Minimum direct gaps across a set of crystals that contain selenium

The table summarizes HSE06 results from PySCF for the minimum direct gaps of 13 crystals that contain selenium. The geometries were taken from an earlier relaxation carried out with r2SCAN. The mean atomic mass is included for reference. It follows from the formula and is not an outcome of the calculations.

```
crystal               mean atomic mass (u)  minimum direct gap (eV)
CaSe (rock salt)                     59.52                    4.142
Rb2Se (antifluorite)                 83.30                    3.072
ZnSe (zinc blende)                   72.18                    2.104
Cd2PbTe2Se (Imm2)                   127.70                    1.550
CdSe (wurtzite)                      95.69                    1.242
Pb2SeS (P3m1)                       131.36                    1.175
CdSe (zinc blende)                   95.69                    1.173
Hg2PbTe2Se (Imm2)                   157.09                    0.857
Pb2SeS (R-3m)                       131.36                    0.718
Cd4TeSe2S (P3m1)                     95.91                    0.630
Cd2HgSe3 (P3m1)                     110.39                    0.456
SnPb3Se4 (Cmmm)                     132.02                    0.377
CdHgTeSe (Pmm2)                     129.89                    0.211
```

There is a general trend for the mean atomic mass to be lower where the minimum direct gap is larger. Not every crystal follows this pattern. Compare Pb2SeS (P3m1) and Cd4TeSe2S, whose minimum direct gap values are 1.175 eV and 0.630 eV, respectively. Although the minimum direct gap of Pb2SeS (P3m1) is larger, its mean atomic mass (131.36 u) is higher than that of Cd4TeSe2S (95.91 u). Of all entries, CaSe shows the largest minimum direct gap, 4.142 eV, and CdHgTeSe the smallest, 0.211 eV. The 3 crystals that contain mercury have a mean minimum direct gap of 0.508 eV, compared with 1.618 eV for the rest.

Whether each of these crystals can be made is not something calculations like these reveal. Some of them exist only on paper.